### Calculated density, volume per atom and formation energy of crystals of space group Imm2

The density, volume per atom and formation energy of 10 crystals of space group Imm2 were computed at the PET-OMAD-S level with UPET. The table below gives the results. The mean atomic masses were derived from the formulas alone.

| crystal | density (g/cm³) | mean atomic mass (u) | volume per atom (Å³) | formation energy (eV/atom) |
|---|---|---|---|---|
| Si3C2 | 3.0 | 22 | 11.98 | 0.2733 |
| AlB4As5 | 4.9 | 44 | 15.21 | 0.0061 |
| GeSb2Te3Se | 6.2 | 111 | 29.86 | −0.0491 |
| Ta2NbSi2C5 | 9.4 | 57 | 10.05 | −0.1189 |
| ScTa3Re2 | 15.0 | 160 | 17.68 | −0.1278 |
| Ga2InAsP2 | 4.8 | 65 | 22.57 | −0.2998 |
| Ga2InP3 | 4.4 | 58 | 21.76 | −0.3247 |
| AlGaInP3 | 3.8 | 51 | 21.89 | −0.3756 |
| Ta2AsP | 11.9 | 117 | 16.26 | −0.8093 |
| La2AlPtSn2 | 7.9 | 123 | 25.90 | −0.8104 |

Of all entries, ScTa3Re2 gave the highest density (15.0 g/cm³) and Si3C2 the lowest (3.0 g/cm³). A higher density tended to go with a higher mean atomic mass. AlB4As5 (density 4.9 g/cm³, mean atomic mass 44 u) and Ga2InP3 (density 4.4 g/cm³, mean atomic mass 58 u) did not fit: the crystal with the higher density had the lower mean atomic mass. Although its atoms were heavier on average, Ga2InP3 had the lower density of the two. This followed from its larger volume per atom (21.76 Å³ for Ga2InP3, 15.21 Å³ for AlB4As5), since density is mean atomic mass over volume per atom. The 3 crystals that contain tantalum had a mean density of 12.1 g/cm³. The others had a mean of 5.0 g/cm³.